## Crystals of space group R3m that contain sulfur: elastic constant C11, elastic constant C33 and formation energy

Here we turn to 21 crystals of space group R3m that contain sulfur, whose elastic constant C11, elastic constant C33 and formation energy were calculated with PET-OMat-S+D3(BJ). All calculations were made in UPET, and the table below sets out the results.

```
crystal      C11 (GPa)  C33 (GPa)  formation energy (eV/atom)
CdSnS2              16       23.3                      -0.392
K4PbCS              21       17.7                       0.009
Hg5TeSe2S2          63       78.9                      -0.136
InSbTe2S            63       48.4                      -0.228
Cd3HgTe3S           63       52.5                      -0.335
In4Se3S             63       32.0                      -0.513
BiSbSe2S            69       37.5                      -0.342
Cd5TeSe2S2          69       80.2                      -0.541
Mg5TeSe2S2          71       77.1                      -1.223
Bi2Sb2Se3S3         71       37.8                      -0.351
YBiSe2S             75       33.3                      -1.222
SbAsTe2S            80       49.0                      -0.137
Ga2TeS              81       36.1                      -0.445
Cd4HgS5             86       91.1                      -0.585
Al4TeSe2S           87       33.8                      -0.583
ZnCd3SeS3           90       98.2                      -0.679
Zn5Te3S2            93      105.9                      -0.513
Zn7Se2S5           124      134.0                      -0.803
ZnBe3Te2S2         133      154.8                      -0.595
Mo2TeSeS2          180       57.3                      -0.713
MoSeS              195       64.2                      -0.845
```

A higher elastic constant C11 mostly goes together with a lower formation energy in this table, although some crystals depart from this. Exceptions exist, and SbAsTe2S and In4Se3S provide one. Although SbAsTe2S has the higher elastic constant C11 of the two, 80 GPa against 63 GPa, its formation energy of -0.137 eV/atom is higher than that of In4Se3S, -0.513 eV/atom. Taking the 4 crystals that contain antimony on their own, we find a mean formation energy of -0.265 eV/atom. For the remaining crystals the mean is -0.595 eV/atom.